**Results for crystals of space group Pm that contain germanium: band gaps**

Calculations with PW91, carried out in SIESTA 5.4.2, provide the band gaps of the 8 crystals of space group Pm that contain germanium listed below. The geometries were taken from an earlier relaxation with PBEsol. The mean atomic mass is included for reference. It is determined by the formula, not by the calculations.

```
crystal     band gap (eV)  mean atomic mass (u)
Si3Ge3N8             3.42                 29.59
Hf2SiGeO8            2.47                 48.81
Si2Ge3SnN8           2.18                 36.06
SiGe3Sn2N8           1.40                 42.53
Pt8Si3Ge             0.00                143.13
Pd8Si3Ge             0.00                 84.02
Pt4SiGe3             0.00                128.29
Ni8Si3Ge             0.00                 52.20
```

A tendency is apparent: where the mean atomic mass is higher, the band gap is usually smaller. This does not hold for Hf2SiGeO8 and Si2Ge3SnN8. The mean atomic mass is 48.81 u for Hf2SiGeO8 and 36.06 u for Si2Ge3SnN8, whereas the band gap is 2.47 eV for Hf2SiGeO8 and 2.18 eV for Si2Ge3SnN8, so that the band gap of Hf2SiGeO8 is larger. Averaged over the 3 crystals that contain nitrogen, the band gap is 2.33 eV. For the others, the average is 0.49 eV.